### Results for crystals of space group P-62m that contain niobium: formation energy, lattice parameter a and density of states near the Fermi level

For 7 crystals of space group P-62m that contain niobium, the formation energy, lattice parameter a and density of states near the Fermi level were calculated with r2SCAN, using the unnamed code, and are collected in the table below.

```
crystal      formation energy (eV/atom)  a (Å)  DOS within 0.2 eV of the Fermi level (states/eV per atom)
NbPdSi                            -0.65  6.422                                                        0.8
Ta2NbN3                           -1.36  5.209                                                        0.1
Ti5Nb                              0.06  5.075                                                        1.4
TiNbSi                            -0.73  6.799                                                        0.8
NbMoSi                            -0.59  6.920                                                        0.4
NbN                               -1.34  5.225                                                        0.1
Ti3Nb3SiGe2                       -0.67  6.839                                                        0.7
```

No clear connection between the formation energy and the lattice parameter a can be read from this table. Averaged over the 4 crystals that contain silicon, the lattice parameter a comes to 6.745 Å, compared with 5.170 Å for the rest. No crystal in the table has a lattice parameter a above that of NbMoSi, which is 6.920 Å, and none has one below that of Ti5Nb, which is 5.075 Å.